**Computed volume per atom, formation energy and density for crystals that contain aluminium**

The table lists volume per atom, formation energy and density for 10 crystals that contain aluminium. We compute all values with PBE in VASP.

| crystal | volume per atom (Å³) | formation energy (eV/atom) | density (g/cm³) |
|---|---|---|---|
| NbAlWN3 (P-62c) | 10.9 | −0.6387 | 8.8 |
| Ta3Al3N8 (R-3m) | 11.0 | −1.0289 | 7.9 |
| AlGaPN (Pm) | 15.7 | −0.4321 | 3.7 |
| BaSrAl7Ge (P4mm) | 23.0 | −0.2542 | 3.5 |
| NaCaAlAs2 (Pmmm) | 29.3 | −0.1303 | 2.7 |
| TiAl2Ru2W (Imm2) | 14.9 | −0.2427 | 9.0 |
| Zr4AlCdC2 (P-6m2) | 18.0 | −0.6492 | 6.1 |
| AlGa4Sb2P3 (Cm) | 24.1 | −0.2968 | 4.4 |
| Sc4AlN5 (I4/mmm) | 11.0 | −1.7019 | 4.2 |
| TiAlAgRu (F-43m) | 15.3 | −0.3221 | 7.7 |

NaCaAlAs2 has the largest volume per atom in the table, at 29.3 Å³, and NbAlWN3 the smallest, at 10.9 Å³. The density and the volume per atom tend to move in opposite directions: a higher density usually comes with a smaller volume per atom. TiAlAgRu and Sc4AlN5 do not fit the tendency. With the higher density (7.7 g/cm³ against 4.2 g/cm³), TiAlAgRu still has the larger volume per atom (15.3 Å³ against 11.0 Å³). The comparison of TiAlAgRu and Sc4AlN5 follows from the atomic masses. The atoms of TiAlAgRu average 70.9 u, those of Sc4AlN5 only 27.7 u. With density given by mean atomic mass over volume per atom, TiAlAgRu ends up denser even though its volume per atom is larger. Likewise, the comparison of AlGa4Sb2P3 with AlGaPN runs against the tendency. AlGa4Sb2P3 has the higher density, 4.4 g/cm³ compared with 3.7 g/cm³, but its volume per atom of 24.1 Å³ is larger than the 15.7 Å³ we compute for AlGaPN. Although the atoms of AlGa4Sb2P3 take up more room than those of AlGaPN, AlGa4Sb2P3 has the higher density. The reason is the mean atomic mass: 64.2 u for AlGa4Sb2P3 against 35.4 u for AlGaPN. Density is that mass divided by the volume per atom. For the 4 entries that contain nitrogen, the mean volume per atom comes to 12.2 Å³. The other entries give 20.8 Å³.